**Crystals of four elements compared by formation energy and density of states near the Fermi level**

The following values of the formation energy and density of states near the Fermi level refer to 11 crystals of four elements and were obtained from PBE calculations performed with Quantum ESPRESSO 7.5. The column giving the mean atomic mass follows from the formula and therefore carries no computational uncertainty.

```
crystal     structure  formation energy (eV/atom)  mean atomic mass (u)  DOS within 0.2 eV of the Fermi level (states/eV per atom)
Sc3NiBC3           Cm                       −0.48                    30                                                       0.39
LaYNi2O6       P4/mmm                       −2.06                    44                                                       0.24
Ti3VSi2Ge2       Pmmm                       −0.40                    49                                                       0.68
BaSrTi2S6      P4/mmm                       −1.58                    51                                                       0.25
TiTaNbN3         P3m1                       −1.22                    61                                                       0.44
MnFeNi5Pd        Amm2                       −0.10                    64                                                       0.69
Fe2CoNiPd2       Amm2                       −0.03                    74                                                       0.79
ZrHf2MoN4        Pmm2                       −1.34                    75                                                       0.35
CuPbPF         P4/mmm                       −0.58                    80                                                       0.24
HfNiPtSi2       I-4m2                       −0.76                    98                                                       0.62
FeRe2SnC       P4/mmm                        0.34                   112                                                       0.91
```

The formation energy ranges from −2.06 eV/atom for LaYNi2O6 to 0.34 eV/atom for FeRe2SnC. A tendency can be seen for the formation energy to be higher in those crystals whose density of states near the Fermi level is higher. An exception is ZrHf2MoN4 compared with CuPbPF: its density of states near the Fermi level is higher, 0.35 states/eV per atom against 0.24 states/eV per atom, yet its formation energy, −1.34 eV/atom, is lower than the −0.58 eV/atom of CuPbPF. The same departure is seen for HfNiPtSi2 relative to Sc3NiBC3: with 0.62 states/eV per atom against 0.39 states/eV per atom, HfNiPtSi2 has the higher density of states near the Fermi level, and yet its formation energy (−0.76 eV/atom) is lower than that of Sc3NiBC3 (−0.48 eV/atom). The 3 crystals that contain iron have a mean formation energy of 0.07 eV/atom, against −1.05 eV/atom for the remaining entries.